### Elastic constant C11, elastic constant C13 and bulk modulus of crystals of space group P-3m1

The elastic constant C11, elastic constant C13 and bulk modulus were calculated for 17 crystals of space group P-3m1. The method is PBE+D3(BJ). The program is the unnamed code.

| crystal | C11 (GPa) | C13 (GPa) | bulk modulus (GPa) |
|---|---|---|---|
| TaWS4 | 222.8 | 7.7 | 62.35 |
| Zr3Hf4TiS16 | 144.3 | 8.7 | 40.16 |
| ZrHf4Ti3S16 | 147.5 | 8.7 | 41.35 |
| HfSeS | 126.9 | 8.8 | 36.97 |
| ZrTiSe2S2 | 122.2 | 10.2 | 38.56 |
| Hf2SnSe6 | 114.7 | 10.3 | 35.22 |
| Hf2TiSe6 | 114.1 | 10.8 | 37.19 |
| TiSnS4 | 138.9 | 12.5 | 39.89 |
| NbSnS4 | 146.6 | 13.3 | 43.26 |
| Ge3Se2S4 | 134.6 | 13.5 | 40.26 |
| MgH2O2 | 163.8 | 13.9 | 55.71 |
| TaSnSe4 | 122.5 | 14.1 | 40.55 |
| Sn3Se2S4 | 117.0 | 14.6 | 34.82 |
| HfTiTe4 | 80.5 | 17.8 | 35.86 |
| ZnH2O2 | 145.0 | 21.1 | 58.07 |
| Bi3Te2Se | 79.0 | 29.2 | 40.44 |
| PtPbS4 | 153.3 | 30.8 | 48.63 |

The elastic constant C11 and the bulk modulus tend to rise together. A higher elastic constant C11 mostly goes with a higher bulk modulus. HfSeS is an exception. Its elastic constant C11 is higher than that of Bi3Te2Se (126.9 GPa against 79.0 GPa). But its bulk modulus is lower: 36.97 GPa against 40.44 GPa. The elastic constant C11 of ZrHf4Ti3S16 is 147.5 GPa, that of ZnH2O2 is 145.0 GPa. These are almost equal. The bulk modulus, however, is 41.35 GPa for ZrHf4Ti3S16 and 58.07 GPa for ZnH2O2.